Using LDA in Quantum ESPRESSO, we computed the band gaps of 18 crystals that contain indium. The table summarizes what came out. Keep in mind that the geometries come from an earlier relaxation with PBEsol. Do not count the mean atomic mass among the computed results. It is fixed by the formula.

```
crystal	structure	band gap (eV)	mean atomic mass (u)
Al2GaInO6	R3	3.18	33
Cs2LiInCl6	Fm-3m	2.70	60
ScAlIn2O6	R3	2.68	40
ScGaInN3	Cm	1.53	45
YScInN3	Imm2	1.10	48
ScAlGaIn3N6	Cm	0.98	48
AlGa2InAsP3	Ima2	0.97	56
YSc2In2N5	R3m	0.77	48
YAlIn2N4	Pm	0.40	50
InFe3O6	R3	0.33	38
Ga2InN3	P3m1	0.32	49
AlGaIn2Sb4	R3m	0.00	102
Ga4InSb3P2	R3m	0.00	82
In3Sn	Pmmn	0.00	116
GaIn2As2N	Imm2	0.00	77
InAs	Cmcm	0.00	95
In2NiAu	P3m1	0.00	121
In2AsN	P-4m2	0.00	80
```

In most rows, a larger band gap is paired with a lower mean atomic mass. Treat this as a tendency, not a rule. Cs2LiInCl6 and InFe3O6 go against this tendency. The band gap of Cs2LiInCl6 (2.70 eV) is larger than that of InFe3O6 (0.33 eV), yet its mean atomic mass (60 u) is higher than the mean atomic mass of InFe3O6 (38 u).